Using MACE with MACE-MPA-0, we calculated the maximum shift of a host atom and outward shift of the neighbours of 10 point defects in crystals that contain aluminium. The table summarises these values.

| crystal | crystal structure | defect | max. shift of a host atom (Å) | mean outward shift of neighbours (Å) |
|---|---|---|---|---|
| AlGa5As2N4 | P3m1 | As-on-N antisite (site 3 of 4), cell of 36 atoms | 0.4 | 0.32 |
| Al2Ga2AsP3 | R3m | Al vacancy (next to 3 As and 1 P), cell of 31 atoms | 0.3 | -0.30 |
| InAlN2 | P3m1 | Al-on-In antisite (site 2 of 4), cell of 48 atoms | 0.3 | -0.23 |
| AlGaIn2N4 | Pm | In-on-Ga antisite, cell of 32 atoms | 0.2 | 0.17 |
| AlCo | C2/m | Al-on-Co antisite, cell of 36 atoms | 0.1 | 0.04 |
| AlFe3 | Fm-3m | Fe vacancy (next to 4 Al and 4 Fe), cell of 31 atoms | 0.1 | -0.06 |
| Ga3AlN4 | Amm2 | N vacancy (next to 4 Ga), cell of 31 atoms | 0.1 | -0.12 |
| GaAlP2 | P3m1 | Ga vacancy, cell of 35 atoms | 0.1 | -0.11 |
| GaAlAs2 | P3m1 | As-on-Ga antisite (site 1 of 3), cell of 48 atoms | 0.1 | 0.06 |
| Al4Co3Ir | P4/mmm | Co-on-Ir antisite, cell of 32 atoms | 0.1 | -0.05 |

The As-on-N antisite in AlGa5As2N4 has the largest outward shift of the neighbours of the table, 0.32 Å. At the other end is the Al vacancy in Al2Ga2AsP3, with -0.30 Å. In this table, the outward shift of the neighbours and the maximum shift of a host atom show no clear relation to each other.